### Band gaps across a set of crystals that contain tantalum

For 12 crystals that contain tantalum, we calculated the band gaps with HSE06+D3(BJ) in the unnamed plane-wave code, and the results are listed in the table. Before these calculations, the structures had been relaxed with PBEsol, which is not the method used for the values here. The mean atomic mass follows from the formula of each crystal and was not calculated.

```
crystal           mean atomic mass (u)  band gap (eV)
TaSbO5 (Pm)                       54.7            3.0
TaTeS (F-43m)                    113.5            0.0
LiTaO3 (R3c)                      47.2            5.4
TaNbO5 (Pm)                       50.6            3.2
ScTaO4 (Pnc2)                     48.3            5.2
Li2TaNbO6 (R3)                    38.4            5.1
SrTaNO2 (Ama2)                    62.9            2.2
SrTaNO2 (I4/mcm)                  62.9            2.1
La2TaSbO8 (Cm)                    59.0            4.9
SrTaNO2 (Pmc2_1)                  62.9            2.2
LiTaO3 (R-3c)                     47.2            4.8
TaVS5 (Pm)                        56.0            0.0
```

In most cases, going to a crystal with a larger band gap brings a lower mean atomic mass. The tendency does not hold everywhere. Take SrTaNO2 (Ama2) and TaVS5: SrTaNO2 (Ama2) has the larger band gap, 2.2 eV against 0.0 eV, but its mean atomic mass of 62.9 u is higher than the 56.0 u of TaVS5. Another pair that goes against the trend is La2TaSbO8 and TaSbO5. The band gap of La2TaSbO8 is larger, 4.9 eV versus 3.0 eV, but its mean atomic mass of 59.0 u is higher than the 54.7 u of TaSbO5.